Overview of density, elastic constant C12 and longitudinal speed of sound in crystals of space group R3m that contain arsenic

Each row below is one of 12 crystals of space group R3m that contain arsenic, with its density, elastic constant C12 and longitudinal speed of sound as calculated by MACE using MACE-MPA-0.

```
crystal,density (g/cm³),C12 (GPa),longitudinal speed of sound (km/s)
Al5As2P3,2.9,63.7,7.093
Al5B2As5P2,3.5,63.0,6.093
GaAlAs2,4.4,53.4,5.257
AlInAs2,4.6,44.3,4.564
B5Sb2AsP2,4.9,92.2,6.682
CuGeAsS,4.9,47.9,4.438
Ga4InAs5,5.1,38.2,4.269
In5SbAs4,5.3,35.1,3.703
In4CdAs4Te,5.3,34.7,3.673
CuGeAsSe,5.4,46.0,3.953
In5As4N,5.5,47.9,3.935
RbLuAsI,5.6,21.1,2.109
```

On the whole, elastic constant C12 and longitudinal speed of sound rise together here: a higher elastic constant C12 usually comes with a higher longitudinal speed of sound. One exception is In5As4N. Its elastic constant C12 is higher than that of AlInAs2 (47.9 GPa against 44.3 GPa), yet its longitudinal speed of sound is lower (3.935 km/s against 4.564 km/s). The 3 crystals that contain phosphorus have a mean elastic constant C12 of 73.0 GPa. The others average 41.0 GPa. If you sort by elastic constant C12, B5Sb2AsP2 comes out on top with 92.2 GPa, while RbLuAsI sits at the bottom with 21.1 GPa.